# Bulk modulus, minimum optical phonon frequency, Young's modulus and volume per atom of crystals that contain sulfur

Calculated values of the bulk modulus, minimum optical phonon frequency, Young's modulus and volume per atom follow for 7 crystals that contain sulfur. The method is Stillinger-Weber, and the program is LAMMPS.

```
crystal      structure  bulk modulus (GPa)  min. optical phonon at Γ (cm⁻¹)  Young's modulus (GPa)  volume per atom (Å³)
Zn4Cd3Se3S4        R3m                72.0                             35.4                   92.9                 23.12
Zn3Hg2Se3S2        R3m                68.0                             35.7                   70.4                 23.67
Cd4HgSe4S          R3m                54.6                             36.7                   75.8                 27.18
Hg4Se3S             Cm                55.3                             47.1                   53.6                 27.34
CdHg2SeS2       Cmc2_1                61.5                             59.6                   70.1                 25.96
Cd2Hg2SeS3          Cm                60.9                             62.5                   78.0                 25.70
Cd4TeSeS2           Cm                53.7                             70.0                   78.3                 27.66
```

In the table, Cd4TeSeS2 has the highest minimum optical phonon frequency, at 70.0 cm⁻¹, and Zn4Cd3Se3S4 has the lowest minimum optical phonon frequency, at 35.4 cm⁻¹. Crystals with a higher minimum optical phonon frequency mostly have a larger volume per atom as well. Cd2Hg2SeS3 and Cd4HgSe4S run against this tendency. Cd2Hg2SeS3 has the higher minimum optical phonon frequency, 62.5 cm⁻¹ against 36.7 cm⁻¹, but its volume per atom, 25.70 Å³, is smaller than the 27.18 Å³ of Cd4HgSe4S.